Using HSE06@PBE in GPAW, the minimum direct gaps were calculated for 7 crystals that contain niobium, and the results are tabulated below. Before the calculations, the structures were relaxed using PBEsol. The mean atomic mass is not a calculated result but follows from the formula.

| crystal | mean atomic mass (u) | minimum direct gap (eV) |
|---|---|---|
| NbNO5 (P4/nmm) | 26.70 | 4.55 |
| KNbO3 (P4mm) | 36.00 | 4.32 |
| YNbO4 (I-4m2) | 40.97 | 4.32 |
| K2TaNbO6 (Fm-3m) | 44.80 | 3.68 |
| TaNbSb2O10 (Pm) | 48.38 | 3.35 |
| AgNbO3 (cubic perovskite) | 49.75 | 3.66 |
| Ta3NbO10 (Cm) | 56.84 | 3.80 |

On the whole, the minimum direct gap falls as the mean atomic mass rises. For Ta3NbO10 and TaNbSb2O10 the order is different: Ta3NbO10 has the higher mean atomic mass (56.84 u versus 48.38 u), while its minimum direct gap (3.80 eV) is larger than that of TaNbSb2O10 (3.35 eV). The minimum direct gap of NbNO5 is the largest in the table, at 4.55 eV, and that of TaNbSb2O10 the smallest, at 3.35 eV.